For 11 crystals that contain copper, we calculated the densities of states near the Fermi level. The calculations used v2-sregTM and were carried out in VASP 6.6.1. These calculations start from structures relaxed with r2SCAN. The mean atomic mass needs no simulation. Each formula determines it.

```json
[
  {"crystal": "Ga2Cu", "structure": "P4/mmm", "DOS within 0.2 eV of the Fermi level (states/eV per atom)": 0.25, "mean atomic mass (u)": 68},
  {"crystal": "Ti2CuMo", "structure": "Heusler", "DOS within 0.2 eV of the Fermi level (states/eV per atom)": 0.79, "mean atomic mass (u)": 64},
  {"crystal": "Ti2Cu3", "structure": "I4/mmm", "DOS within 0.2 eV of the Fermi level (states/eV per atom)": 0.66, "mean atomic mass (u)": 57},
  {"crystal": "Cu3Ag", "structure": "C2/m", "DOS within 0.2 eV of the Fermi level (states/eV per atom)": 0.29, "mean atomic mass (u)": 75},
  {"crystal": "Nb3Cu", "structure": "Cmmm", "DOS within 0.2 eV of the Fermi level (states/eV per atom)": 0.83, "mean atomic mass (u)": 86},
  {"crystal": "Ta2Cu3", "structure": "I4/mmm", "DOS within 0.2 eV of the Fermi level (states/eV per atom)": 0.84, "mean atomic mass (u)": 111},
  {"crystal": "TiAl2NiCu4", "structure": "Pmmm", "DOS within 0.2 eV of the Fermi level (states/eV per atom)": 0.59, "mean atomic mass (u)": 52},
  {"crystal": "BaCuTe2", "structure": "P4/nmm", "DOS within 0.2 eV of the Fermi level (states/eV per atom)": 0.23, "mean atomic mass (u)": 114},
  {"crystal": "Cu3AsSe4", "structure": "I-42m", "DOS within 0.2 eV of the Fermi level (states/eV per atom)": 0.27, "mean atomic mass (u)": 73},
  {"crystal": "Nb2Cu3", "structure": "I4/mmm", "DOS within 0.2 eV of the Fermi level (states/eV per atom)": 0.65, "mean atomic mass (u)": 75},
  {"crystal": "TiAlCu2", "structure": "P4/mmm", "DOS within 0.2 eV of the Fermi level (states/eV per atom)": 0.53, "mean atomic mass (u)": 50}
]
```

The density of states near the Fermi level spans a range from 0.23 states/eV per atom for BaCuTe2 to 0.84 states/eV per atom for Ta2Cu3. The mean atomic mass and the density of states near the Fermi level do not follow each other in any obvious way.